## Calculated ionisation energy and band gap for sheets that contain sulfur

The following 12 sheets that contain sulfur were calculated with LDA. The program was VASP. The table shows their ionisation energy and band gap. The structures used here come from an earlier relaxation with PBE+D3(BJ).

```
crystal                   form  ionisation energy (eV)  band gap (eV)
GaS                   2 layers                     6.2          1.949
As2S3                 2 layers                     5.9          1.612
NbReWS6           single layer                     6.0          1.392
SnS2                  3 layers                     6.8          1.307
InS        parallel, S over In                     6.3          1.214
Sb2S3                 3 layers                     5.6          1.084
ZrHf3S8               2 layers                     6.5          0.927
ZrS2                  2 layers                     6.5          0.874
PtS2                  2 layers                     5.7          0.694
PtSnSe2S2             2 layers                     5.9          0.677
Bi2Te2S               2 layers                     5.3          0.495
TiSn4S10              2 layers                     6.6          0.490
```

Knowing the band gap of a crystal in this table does not tell us much about its ionisation energy. Take Bi2Te2S, with a band gap of 0.495 eV, and TiSn4S10, with 0.490 eV. The two are close. The ionisation energy, at 5.3 eV and 6.6 eV, is not. Of all entries, GaS has the largest band gap (1.949 eV). At the other end stands TiSn4S10, with 0.490 eV.